### Computed volume per atom, Debye temperature and longitudinal speed of sound of crystals that contain lead

Here 11 crystals that contain lead are listed with volume per atom, Debye temperature and longitudinal speed of sound. These values were calculated in UPET with PET-MAD-S 1.6.

| crystal | volume per atom (Å³) | elastic Debye temperature (K) | longitudinal speed of sound (km/s) |
|---|---|---|---|
| NaPb3 (Cu3Au type) | 29.4 | 123 | 2.321 |
| GeSnPb4 (P3m1) | 37.3 | 138 | 2.740 |
| SnPb2S4 (Ama2) | 27.0 | 149 | 2.745 |
| SnPb4Te5 (I4/mmm) | 34.6 | 166 | 2.938 |
| Al2Pb (Immm) | 21.7 | 166 | 3.225 |
| Pb2SeS (P4/mmm) | 28.2 | 196 | 3.319 |
| Pt5PbSb (P4/mmm) | 18.4 | 176 | 3.387 |
| Cu2HgPbS4 (I-42m) | 22.2 | 218 | 3.863 |
| ZnBePb2As4 (Ama2) | 25.0 | 252 | 3.904 |
| BeAg2PbS4 (I-42m) | 22.0 | 225 | 3.987 |
| Nb2PbO6 (P-31m) | 14.6 | 353 | 5.012 |

The longitudinal speed of sound and the volume per atom tend to move in opposite directions in this table. One exception is ZnBePb2As4. Its longitudinal speed of sound of 3.904 km/s exceeds the 3.225 km/s of Al2Pb. Its volume per atom, 25.0 Å³, is nevertheless larger than the 21.7 Å³ of Al2Pb.

Whether these crystals can all be made is not shown by such calculations. Some are purely hypothetical.